Using CP2K 2026.2 with PBE, the mean nearest-neighbour distance, Fermi velocity, density of states near the Fermi level and density were calculated for each of 11 crystals that contain niobium, and the table records the results. The volumes from PBE tend to be slightly larger than measured ones, which makes the densities slightly too low.

```
crystal  structure  mean nearest-neighbour distance (Å)  mean Fermi velocity (×10⁵ m/s)  DOS within 0.2 eV of the Fermi level (states/eV per atom)  density (g/cm³)
Nb2F          Fmmm                               2.1114                           4.902                                                       0.62              6.9
NbCrC2      P4/mmm                               2.1610                           3.473                                                       0.49              6.8
NbVSiC         R3m                               2.2269                           3.477                                                       0.91              5.9
MgNbC2      P4/mmm                               2.2288                           4.921                                                       0.46              5.1
ZrNbN2       P-6m2                               2.2450                           4.265                                                       0.39              7.7
TaNbSi2       Immm                               2.5971                           7.601                                                       0.46              8.6
NbAlMo2     P4/mmm                               2.7157                           3.628                                                       0.80              7.9
TiNb2Re       P2/m                               2.7260                           3.846                                                       1.06             10.4
NbMo3       P4/mmm                               2.7643                           7.157                                                       0.50              9.7
TaNbW2      P4/mmm                               2.8012                           6.950                                                       0.68             15.7
NbHg          Pmma                               2.9263                           3.211                                                       0.89             12.5
```

When the crystals were compared by mean nearest-neighbour distance and by density, a larger mean nearest-neighbour distance was mostly matched by a higher density. Comparing MgNbC2 with Nb2F gave a counterexample. The mean nearest-neighbour distance of MgNbC2, 2.2288 Å, was larger than that of Nb2F, 2.1114 Å, whereas its density, 5.1 g/cm³, was lower than the 6.9 g/cm³ found for Nb2F. The 3 crystals that contain carbon had a mean density of 5.9 g/cm³, against 9.9 g/cm³ for the rest.